## Point defects in crystals that contain boron: outward shift of the neighbours and maximum shift of a host atom

For 11 point defects in crystals that contain boron, the outward shift of the neighbours and maximum shift of a host atom were calculated with PET-OMat-S using UPET 0.3.1 and are given below.

\begin{tabular}{lrrrr}
\hline
crystal & crystal structure & defect & mean outward shift of neighbours (Å) & max. shift of a host atom (Å) \\
\hline
RuReB4 & P-6m2 & B vacancy (site 1 of 2), cell of 23 atoms & -0.035 & 0.05 \\
MgBC & P-6m2 & C-on-B antisite, cell of 36 atoms & -0.062 & 0.11 \\
MgTiB2O6 & R-3 & Mg-on-Ti antisite, cell of 40 atoms & 0.103 & 0.11 \\
AlBAsN & Cm & Al-on-As antisite, −1.5\% biaxial strain in the (10-10) plane, cell of 36 atoms & 0.081 & 0.12 \\
BP & zinc blende & B-on-P antisite, cell of 54 atoms & -0.157 & 0.16 \\
BPO4 & I-4 & B-on-P antisite, cell of 30 atoms & -0.097 & 0.19 \\
GaBP2 & P3m1 & B-on-Ga antisite, cell of 36 atoms & -0.251 & 0.26 \\
AlB4Sb5 & Imm2 & Al-on-B antisite (site 2 of 2), cell of 30 atoms & 0.247 & 0.27 \\
AlB5N6 & R3 & B vacancy (site 1 of 3), cell of 47 atoms & 0.150 & 0.39 \\
InBSbP & R3m & In vacancy, cell of 27 atoms & -0.375 & 0.41 \\
AlB4P5 & Cm & B vacancy (site 2 of 4), cell of 29 atoms & -0.095 & 0.51 \\
\hline
\end{tabular}

With 0.247 Å, the outward shift of the neighbours of the Al-on-B antisite in AlB4Sb5 is the largest in the table. That of the In vacancy in InBSbP, -0.375 Å, is the smallest. The outward shift of the neighbours and the maximum shift of a host atom vary largely independently of each other in the table. A mean outward shift of the neighbours of -0.195 Å is found for the 5 crystals that contain phosphorus. The others average 0.081 Å.